Comparison of films with (001) faces that contain silicon by work function, density of states near the Fermi level and surface energy

Listed are 10 films with (001) faces that contain silicon together with their work function, density of states near the Fermi level and surface energy. The numbers come from calculations with LDA, run in GPAW.

```
crystal          crystal structure    film  work function (eV)  DOS within 0.2 eV of the Fermi level (states/eV per atom)  surface energy (J/m²)
Co3Ni2Si10(001)               C2/m   8.0 Å                5.29                                                        0.5                    2.2
CoNiSi4(001)                  C2/m  19.2 Å                5.27                                                        0.3                    2.1
SiC(001)                 rock salt   8.1 Å                4.87                                                        0.3                    1.7
MnSi(001)                    P2_13   4.4 Å                4.66                                                        0.7                    2.7
WSiGe(001)                    Cmcm   9.2 Å                4.63                                                        0.6                    2.3
W3Si4Ge2(001)                 C2/m  13.7 Å                4.59                                                        0.5                    2.3
MoSi2(001)                  I4/mmm   3.9 Å                4.52                                                        1.1                    2.6
NiSi(001)                     Pnma   5.5 Å                4.49                                                        0.6                    2.2
TiSi(001)                     Pnma   9.8 Å                4.31                                                        0.8                    2.8
TiSi2(001)                    Fddd  10.6 Å                3.95                                                        0.6                    2.2
```

By and large, the density of states near the Fermi level and the surface energy rise together here: where the density of states near the Fermi level is higher, the surface energy is usually higher too. There are exceptions, NiSi(001) among them. Its density of states near the Fermi level (0.6 states/eV per atom) is higher than that of W3Si4Ge2(001) (0.5 states/eV per atom), while its surface energy (2.2 J/m²) is lower than that of W3Si4Ge2(001) (2.3 J/m²).